## Elastic constant C11, volume per atom, Young's modulus and band gap in crystals of the ReO3 type

The table lists elastic constant C11, volume per atom, Young's modulus and band gap for 8 crystals of the ReO3 type. All values were calculated with PBE in GPAW.

```
crystal	C11 (GPa)	volume per atom (Å³)	Young's modulus (GPa)	band gap (eV)
YBr3	76.1	43.508	36.4	3.08
YH3	99.2	19.134	38.7	2.54
YCl3	96.2	36.691	43.6	3.97
YF3	192.7	20.791	77.5	7.21
WSe3	169.8	30.182	79.8	0.00
InF3	214.2	18.260	91.4	3.70
ScF3	239.3	16.717	110.8	6.15
AlF3	294.8	12.218	189.1	7.31
```

Crystals with a higher elastic constant C11 mostly have a higher Young's modulus as well. The tendency does not always hold. For YH3, the elastic constant C11 is higher than for YCl3 (99.2 GPa against 96.2 GPa), and still its Young's modulus is lower (38.7 GPa against 43.6 GPa).